# Crystals that contain nitrogen and their mean nearest-neighbour distance and density

Calculated values of mean nearest-neighbour distance and density are reported here for 20 crystals that contain nitrogen. They were obtained with UPET at the PET-OMat-S level. Unlike the other columns, the mean atomic mass is obtained from the formula alone and not from the calculations.

| crystal | structure | mean nearest-neighbour distance (Å) | density (g/cm³) | mean atomic mass (u) |
|---|---|---|---|---|
| GaB2N3 | Imm2 | 1.6289 | 4.88 | 22.23 |
| AlGaIn2N4 | Aem2 | 1.9809 | 5.91 | 47.80 |
| Al5GaAsPN4 | P3 | 1.9941 | 3.61 | 30.55 |
| AlIn3N4 | Pc | 2.0367 | 6.11 | 53.43 |
| Al3InN4 | I4/mmm | 2.0544 | 5.38 | 31.47 |
| TaV4N5 | P-6m2 | 2.0922 | 8.28 | 45.48 |
| TaNb3C2N2 | Cm | 2.1122 | 8.14 | 63.96 |
| Sr2ZnN2 | I4/mmm | 2.1239 | 4.59 | 53.73 |
| TaVCN | Pmm2 | 2.1418 | 10.56 | 64.48 |
| ZrNbCrN3 | Imm2 | 2.1433 | 7.14 | 46.36 |
| ZrVCN | P4/mmm | 2.1645 | 6.33 | 42.05 |
| HfTaNbN3 | I4mm | 2.1820 | 12.16 | 82.39 |
| Zr2W3N5 | R-3m | 2.1959 | 12.15 | 80.40 |
| TiNb6N7 | R-3m | 2.2003 | 7.70 | 50.24 |
| TaNb3C2N2 | I4/mmm | 2.2247 | 9.50 | 63.96 |
| HfNbCN | P4/mmm | 2.2500 | 10.64 | 74.35 |
| Zr2NbN3 | Immm | 2.2575 | 7.48 | 52.90 |
| HfCdSbN | P3m1 | 2.2743 | 7.05 | 106.67 |
| Hf4SiN3 | P6_3/mmc | 2.3193 | 12.24 | 98.01 |
| Zr3BiN | Cmcm | 2.4434 | 8.52 | 99.33 |

The mean nearest-neighbour distance ranges from 1.6289 Å for GaB2N3 to 2.4434 Å for Zr3BiN. Crystals with a higher mean atomic mass generally also have a larger mean nearest-neighbour distance, although the trend is not without exceptions. The trend does not hold for AlIn3N4 and ZrVCN. The mean atomic mass is higher for AlIn3N4 (53.43 u) than for ZrVCN (42.05 u), but the mean nearest-neighbour distance of AlIn3N4, 2.0367 Å, is smaller than the 2.1645 Å of ZrVCN. A comparison of TaVCN with TiNb6N7 gives a further counter-example. Despite its higher mean atomic mass (64.48 u, against 50.24 u for TiNb6N7), TaVCN shows a mean nearest-neighbour distance of 2.1418 Å, which is smaller than the value of 2.2003 Å obtained for TiNb6N7.